Table of net spin moments per atom: crystals that contain nickel

For 12 crystals that contain nickel, the net spin moments per atom given here were computed at the PBE level using Quantum ESPRESSO. The mean atomic mass requires no calculation beyond the chemical formula of each crystal.

```
crystal              mean atomic mass (u)  net moment per atom (μB)
Na5NiSO2 (P4/mmm)                   26.41                     0.111
CaNi4O8 (R-3m)                      30.99                     0.139
NiCu5O8 (R-3m)                      36.03                     0.258
Nb2NiSnO8 (C2/m)                    40.93                     0.167
BaNiF4 (Cmc2_1)                     45.34                     0.333
NiPtF6 (R-3)                        45.97                     0.250
MgMnNi4Sn2 (P4/mmm)                 68.93                     0.506
Fe2Ni4CuPt (P2/m)                   75.64                     1.075
MnIn2Ni4Re (P4/mmm)                 88.19                     0.595
Fe2Ni2PdPt (P2/m)                   88.43                     1.297
MnCoNi3Pt3 (P-4m2)                 109.40                     1.139
NiPt (P2)                          126.89                     0.526
```

Taken as a whole, the entries with a larger net spin moment per atom also show a higher mean atomic mass in most cases. The trend does not hold for Fe2Ni4CuPt and NiPt. Although the net spin moment per atom of Fe2Ni4CuPt is larger (1.075 μB compared with 0.526 μB), its mean atomic mass of 75.64 u is lower than the 126.89 u of NiPt. Of the crystals in the table, 5 contain platinum. Their mean net spin moment per atom is 0.857 μB, while that of the rest is 0.301 μB.

These results do not indicate whether every crystal listed can be made. Some of them exist only on paper.